## Bulk modulus and elastic constant C33 computed for crystals of space group I4/mmm that contain selenium

Below are bulk modulus and elastic constant C33 of 11 crystals of space group I4/mmm that contain selenium. All values were calculated with PBEsol using VASP 6.6.1.

```
crystal     bulk modulus (GPa)  C33 (GPa)
BaLi2Se2                  41.1         72
Sn4PbTe4Se                48.1        132
ZnPb2TeSe2                51.7        115
SnPb4Se5                  53.7        139
SnPb2SeS2                 57.9        146
Pb3SeS2                   58.3        146
Ba2HfSe2S2                59.3        106
BaAu2Se2                  67.6         89
SrCu2Se2                  68.7        117
Mg3Zn2Se5                 70.7        130
Sb2SeO2                   95.1        134
```

In this set, bulk modulus shows no clear dependence on elastic constant C33. A pair close in elastic constant C33 is Sn4PbTe4Se and Mg3Zn2Se5 (132 GPa, 130 GPa). Their bulk moduli are 48.1 GPa and 70.7 GPa.